### Computed net spin moment per atom outside the frozen 4f shells and formation energy for crystals that contain cobalt

Here are the net spin moment per atom outside the frozen 4f shells and formation energy of 15 crystals that contain cobalt. None of these values is taken from experiment: each comes from my own PBE calculation in VASP.

\begin{tabular}{lrr}
\hline
crystal & net moment per atom, without frozen 4f (μB) & formation energy (eV/atom) \\
\hline
DyMn3CoC (P6/mmm) & 1.196 & -0.066 \\
Nd2Co19Si3 (C2/m) & 0.940 & -0.216 \\
ErCo4B (P6/mmm) & 0.630 & -0.319 \\
NdFeCo4Si3 (Cmcm) & 0.503 & -0.544 \\
TbGa6Co6 (Immm) & 0.231 & -0.323 \\
Dy2Co7BC2 (P6/mmm) & 0.193 & -0.249 \\
NdTm2Ga6Co9 (P6/mmm) & 0.171 & -0.361 \\
CaDyCo3As4 (I4/mmm) & 0.074 & -0.656 \\
TmCoP2 (P4/nmm) & 0.070 & -1.015 \\
Tb4Co4Ge7 (I4/mmm) & 0.000 & -0.577 \\
Tb8Ga3Co (P6\_3mc) & 0.000 & -0.395 \\
Tb3Co4Ge4 (Fmm2) & 0.000 & -0.582 \\
Er10Ga5Co (Fmm2) & 0.000 & -0.439 \\
TmCoB4 (Pbam) & 0.000 & -0.624 \\
TmGa3Co2 (Cmcm) & 0.000 & -0.443 \\
\hline
\end{tabular}

Crystals with a larger net spin moment per atom outside the frozen 4f shells mostly have a higher formation energy as well. One counterexample is CaDyCo3As4 compared with Tb8Ga3Co. Its net spin moment per atom outside the frozen 4f shells is larger (0.074 μB versus 0.000 μB), while its formation energy is lower (-0.656 eV/atom versus -0.395 eV/atom). The same happens for TmCoP2 and Tb4Co4Ge7. Of the two, TmCoP2 has the larger net spin moment per atom outside the frozen 4f shells (0.070 μB, compared with 0.000 μB for Tb4Co4Ge7), and still its formation energy, -1.015 eV/atom, is lower than the -0.577 eV/atom I get for Tb4Co4Ge7. Of the crystals in the table, 4 contain thulium. Their mean formation energy is -0.611 eV/atom, against -0.397 eV/atom for the remaining ones. Among these crystals, the formation energy of DyMn3CoC is highest, at -0.066 eV/atom, while that of TmCoP2 is lowest, at -1.015 eV/atom.